# Computed change in volume per atom and distance to the site's neighbours for platinum-doped crystals

The table below lists the change in volume per atom and distance to the site's neighbours of 10 platinum-doped crystals, all calculated with PBE in VASP 6.6.1.

```json
[
  {"crystal": "NiAg", "crystal structure": "R-3m", "defect": "Pt-doped, cell of 32 atoms", "change in volume (%)": -0.1, "mean distance to neighbours (Å)": 2.69},
  {"crystal": "MnPd", "crystal structure": "CsCl type", "defect": "Pt-doped, cell of 32 atoms", "change in volume (%)": 0.3, "mean distance to neighbours (Å)": 2.75},
  {"crystal": "NiCu", "crystal structure": "WC type", "defect": "Pt-doped, cell of 36 atoms", "change in volume (%)": 1.4, "mean distance to neighbours (Å)": 2.58},
  {"crystal": "K2LiAlH6", "crystal structure": "R-3m", "defect": "Pt-doped, cell of 40 atoms", "change in volume (%)": 3.7, "mean distance to neighbours (Å)": 1.78},
  {"crystal": "Ag", "crystal structure": "fcc", "defect": "Pt-doped, cell of 27 atoms", "change in volume (%)": -0.8, "mean distance to neighbours (Å)": 2.91},
  {"crystal": "CoNi3Si8", "crystal structure": "Pm-3m", "defect": "Pt-doped, cell of 24 atoms", "change in volume (%)": 3.1, "mean distance to neighbours (Å)": 2.46},
  {"crystal": "LiAg2Sn", "crystal structure": "Heusler", "defect": "Pt-doped, cell of 32 atoms", "change in volume (%)": -1.0, "mean distance to neighbours (Å)": 2.80},
  {"crystal": "LaRu2", "crystal structure": "cubic Laves", "defect": "Pt-doped, cell of 24 atoms", "change in volume (%)": 0.3, "mean distance to neighbours (Å)": 2.78},
  {"crystal": "Fe3Co2Ni", "crystal structure": "P-3m1", "defect": "Pt-doped, cell of 36 atoms", "change in volume (%)": 1.4, "mean distance to neighbours (Å)": 2.56},
  {"crystal": "ScCu2", "crystal structure": "I4/mmm", "defect": "Pt-doped, cell of 27 atoms", "change in volume (%)": 0.9, "mean distance to neighbours (Å)": 2.76}
]
```

On the whole, crystals with a larger change in volume per atom have a smaller distance to the site's neighbours, though not every pair follows this. Not all crystals follow this pattern. The change in volume per atom is larger for Pt-doped ScCu2 (0.9 %) than for Pt-doped NiAg (-0.1 %), whereas the distance to the site's neighbours of Pt-doped ScCu2 (2.76 Å) is larger than that of Pt-doped NiAg (2.69 Å).